## Crystals of space group R-3 compared by band gaps

The table lists the band gaps of 9 crystals of space group R-3, calculated with PBEsol in FLEUR MaX-R8.1. The crystal structures were relaxed beforehand with r2SCAN. The mean atomic mass is not a calculated result but follows from the formula.

| crystal | band gap (eV) | mean atomic mass (u) |
|---|---|---|
| MgMn4S6 | 0.0 | 40 |
| TiZnF6 | 4.3 | 28 |
| MgNi4S6 | 0.0 | 41 |
| TiNiO3 | 0.8 | 31 |
| Al10CuW | 0.0 | 43 |
| Al10CuMo | 0.0 | 36 |
| La2AlInO6 | 4.1 | 52 |
| ZrZnO3 | 3.9 | 41 |
| ZnSnO3 | 1.5 | 46 |

Sorting by band gap gives no clear order in mean atomic mass. Averaged over the 3 crystals that contain zinc, the band gap is 3.2 eV, against 0.8 eV for the remainder. As usual for PBEsol, band gaps are likely smaller than measured values.